## Maximum zone-centre phonon frequency without LO shift and density of crystals that contain iodine

The table below lists the maximum zone-centre phonon frequency without LO shift and density of 12 crystals that contain iodine, calculated with SevenNet-0+D3(BJ) in SevenNet.

| crystal | max. phonon at Γ, no LO shift (cm⁻¹) | density (g/cm³) |
|---|---|---|
| Hg3PIO4 (P2_13) | 880.87 | 8.70 |
| Au2IBr (I4_1md) | 204.41 | 8.06 |
| AuBiAsI (R3m) | 249.86 | 7.56 |
| LaBiI2O2 (P4mm) | 421.65 | 6.97 |
| LiAgAu2I8 (P-1) | 212.92 | 6.59 |
| AgI (P4/nmm) | 120.61 | 6.59 |
| ZrHfI8 (P2) | 168.78 | 5.57 |
| AsI3 (R-3) | 183.77 | 5.01 |
| SrIF (P4/nmm) | 261.49 | 4.86 |
| Sc2I3Br3 (R3) | 227.61 | 4.29 |
| NaMgHI2 (P2/m) | 1760.40 | 4.11 |
| K2CaH2I2 (P4/mmm) | 1034.21 | 2.82 |

Among these crystals, NaMgHI2 has the highest maximum zone-centre phonon frequency without LO shift, at 1760.40 cm⁻¹, and AgI the lowest, at 120.61 cm⁻¹. In this table, the maximum zone-centre phonon frequency without LO shift and the density show no clear relation to each other.